For 11 crystals that contain gold I computed the minimum optical phonon frequency, elastic constant C11, Young's modulus and formation energy using PET-OMAD-S as implemented in UPET. The values are collected below.

```
crystal                min. optical phonon at Γ (cm⁻¹)  C11 (GPa)  Young's modulus (GPa)  formation energy (eV/atom)
GaAuSiSe4 (I-4)                                  34.05      55.12                   50.4                     -0.3534
In7Au4Sb (P-43m)                                 41.85      88.32                   36.8                     -0.2153
Cu3Au3Sn5Bi (P3m1)                               33.13     110.20                   73.3                     -0.1118
InAuPdSb (P3m1)                                  73.96     115.75                   69.1                     -0.3193
AuPdSnSb (P3m1)                                  66.09     123.72                   73.9                     -0.3257
Al2Au (antifluorite)                            221.38     133.19                   97.3                     -0.4409
Zr4AuP (P4/mcc)                                  57.49     154.68                   88.0                     -0.7552
HfAlAu2 (Heusler)                                80.11     158.74                   59.0                     -0.5364
MgAuPd6 (P4/mmm)                                 96.07     194.41                  128.9                     -0.2647
ZrAlAu (half-Heusler)                           193.96     196.47                  152.8                     -0.5891
TiAlAu (half-Heusler)                           227.48     198.41                  167.4                     -0.4543
```

Of all entries, TiAlAu comes out with the highest minimum optical phonon frequency (227.48 cm⁻¹), while Cu3Au3Sn5Bi has the lowest (33.13 cm⁻¹). Where the minimum optical phonon frequency is higher, the elastic constant C11 tends to be higher too, with some exceptions. An exception I find is InAuPdSb, whose minimum optical phonon frequency (73.96 cm⁻¹) is higher than that of Zr4AuP (57.49 cm⁻¹) while its elastic constant C11 (115.75 GPa) is lower than that of Zr4AuP (154.68 GPa). Averaged over the 4 crystals that contain aluminium, the minimum optical phonon frequency is 180.73 cm⁻¹. For the rest it is 57.52 cm⁻¹. I cannot tell from these calculations whether every one of these crystals can be made. Some are known only on paper.